# Sulfur-doped crystals: distance to the site's neighbours and gap between filled and empty levels

The table lists the distance to the site's neighbours and gap between filled and empty levels of 12 sulfur-doped crystals, calculated with r2SCAN in the unnamed plane-wave code.

| crystal | crystal structure | defect | mean distance to neighbours (Å) | gap between filled and empty levels (eV) |
|---|---|---|---|---|
| TaNbP2 | Imm2 | S-doped, cell of 36 atoms | 2.54 | 0.000 |
| KCdSb | P4/nmm | S-doped, cell of 24 atoms | 2.89 | 0.000 |
| Ge | P6_3/mmc | S-doped, cell of 32 atoms | 2.55 | 0.000 |
| Al7GaP8 | Pm | S-doped, cell of 32 atoms | 2.43 | 0.000 |
| PbO2 | Pbcn | S-doped, cell of 24 atoms | 2.51 | 0.021 |
| GaCuSe2 | I-42d | S-doped, cell of 32 atoms | 2.30 | 0.610 |
| Ga2HgSe4 | I-4 | S-doped, cell of 35 atoms | 2.40 | 1.416 |
| CuBSe2 | I-42d | S-doped, cell of 32 atoms | 1.96 | 1.703 |
| Ta2O5 | Cmmm | S-doped, cell of 42 atoms | 2.39 | 2.081 |
| MgTa2O6 | P4_2/mnm | S-doped, cell of 36 atoms | 2.32 | 2.397 |
| Ba3SiO5 | I4/mcm | S-doped, cell of 36 atoms | 2.10 | 3.955 |
| BaAl2O4 | P6_322 | S-doped, cell of 42 atoms | 2.24 | 4.411 |

For most crystals, the larger the gap between filled and empty levels, the smaller the distance to the site's neighbours. The trend does not always hold. S-doped Ta2O5 has a larger gap between filled and empty levels than S-doped GaCuSe2 (2.081 eV against 0.610 eV), yet its distance to the site's neighbours is larger: 2.39 Å compared with 2.30 Å. The 3 crystals that contain selenium have a mean distance to the site's neighbours of 2.22 Å, the others one of 2.44 Å.